The rows hold 10 crystals of space group I4/mmm that contain gallium. Their density, mean nearest-neighbour distance and formation energy are calculated values, obtained with LDA in VASP. The mean atomic mass is not a calculated result. It follows from the formula.

| crystal | density (g/cm³) | mean nearest-neighbour distance (Å) | formation energy (eV/atom) | mean atomic mass (u) |
|---|---|---|---|---|
| Sc2GaN3 | 5.34 | 2.14 | −1.6099 | 33.6 |
| Sc3Ga2N5 | 5.53 | 2.15 | −1.4612 | 34.4 |
| NaZn2Ga2 | 5.55 | 2.60 | −0.0575 | 58.6 |
| Ti3Ga | 5.82 | 2.71 | −0.3646 | 53.3 |
| Ba2ScGaO4F2 | 6.27 | 2.15 | −3.3749 | 49.1 |
| Ga2SeO2 | 6.45 | 2.18 | −1.1842 | 50.1 |
| Ba2GaInO4F2 | 6.93 | 2.14 | −2.8144 | 56.1 |
| AlGaNi12Si2 | 8.59 | 2.41 | −0.4783 | 53.6 |
| TaGa3 | 10.80 | 2.65 | −0.2395 | 97.5 |
| GaRu3 | 11.68 | 2.60 | 0.0146 | 93.2 |

Sort the rows by formation energy, and the mean nearest-neighbour distance mostly rises along with it. One exception is GaRu3. Its formation energy is higher than that of Ti3Ga, 0.0146 eV/atom against −0.3646 eV/atom. Yet its mean nearest-neighbour distance is smaller, 2.60 Å against 2.71 Å.